Ionisation energy, electron affinity and band gap: calculated values for films with (11-20) faces

Below are the ionisation energy, electron affinity and band gap of 8 films with (11-20) faces. Each value was computed with rSCAN in VASP. Structural relaxation preceded the calculations and was done with PBE.

```
crystal           crystal structure                    film  ionisation energy (eV)  electron affinity (eV)  band gap (eV)
AlGaPN(11-20)                  P3m1                  10.6 Å                   5.320                   4.651            0.7
SiPbC2(11-20)                  P3m1                   5.1 Å                   4.805                   4.382            0.4
In2BiSb(11-20)                    –  7 Å, Bi at the surface                   4.612                   4.245            0.4
HgCdTe2(11-20)                  R3m                   7.1 Å                   5.388                   4.138            1.3
Al3Ga2As5(11-20)                R3m                   8.1 Å                   5.523                   4.137            1.4
AlP(11-20)                 wurtzite                  15.5 Å                   6.025                   3.804            2.2
GaAlN2(11-20)                   R3m                   6.3 Å                   6.038                   3.739            2.3
BeSe(11-20)                wurtzite                   7.3 Å                   6.552                   2.861            3.7
```

In most of the table, where the band gap is larger, the ionisation energy is higher as well.